Here we look at 8 point defects in crystals that contain sulfur. Their maximum shift of a host atom and defect formation energy were calculated with PET-OMAD-S, using UPET, and are given in the table.

| crystal | crystal structure | defect | max. shift of a host atom (Å) | defect formation energy (eV) |
|---|---|---|---|---|
| NbReMoS6 | – | S vacancy (next to 1 Mo and 2 Re), sheet, cell of 26 atoms | 0.089 | 2.06 |
| Pb4TeSeS2 | P2/m | Pb vacancy (next to 3 S, 1 Se and 2 Te), cell of 31 atoms | 0.212 | 1.57 |
| SnPbTeS | R3m | Te-on-Sn antisite, cell of 28 atoms | 0.420 | 1.55 |
| MgCdS2 | P3m1 | S interstitial, cell of 37 atoms | 1.061 | 1.26 |
| CuS2 | Pa-3 | S vacancy, cell of 23 atoms | 0.129 | 1.15 |
| NbPS | Immm | S-on-P antisite, cell of 30 atoms | 0.110 | 0.19 |
| SnPbSeS | R3m | Sn-on-Pb antisite, cell of 28 atoms | 0.069 | 0.18 |
| Ge3TeSeS | Cm | Se-on-Te antisite, cell of 24 atoms | 0.142 | -0.31 |

For these crystals, the defect formation energy does not follow the maximum shift of a host atom in any obvious way.

The defect energies are for neutral defects, where atoms are exchanged with the pure elements.